This screening covered 11 crystals that contain tellurium. Their volume per atom, density and formation energy were computed with AM05 in SIESTA and are collected in the table.

```
crystal            volume per atom (Å³)  density (g/cm³)  formation energy (eV/atom)
Ni4Te3Se (P-3m1)                 17.274              8.4                      -0.083
SrLi4TeC (R3m)                   17.900              3.4                      -0.199
NiTe2 (CdI2 type)                22.313              7.8                      -0.125
PdPtTe2Se2 (P2/m)                22.675              8.7                      -0.273
Ag3TeS3Cl (R3m)                  24.831              4.9                      -0.106
ZnCd3Te4 (Cmmm)                  26.011              7.3                      -0.177
AlAgTeS (Pmm2)                   26.085              4.7                      -0.272
Al2GaInTe4 (I222)                28.416              5.5                      -0.190
GeSb2Te3Se (Imm2)                30.683              6.0                      -0.037
Al2InAgTe4 (I-4)                 30.727              5.3                      -0.185
ZnHg4Te5 (I-4m2)                 34.648              7.2                      -0.194
```

Across the table, the volume per atom does not follow the density in any obvious way. The relation we use throughout is simple: density is the mean atomic mass divided by the volume per atom, times 1.6605 when the mass is in u, the volume in Å³ and the density in g/cm³. ZnCd3Te4 and ZnHg4Te5 have nearly the same density (7.3 g/cm³ and 7.2 g/cm³), but their volume per atom differs clearly: 26.011 Å³ against 34.648 Å³.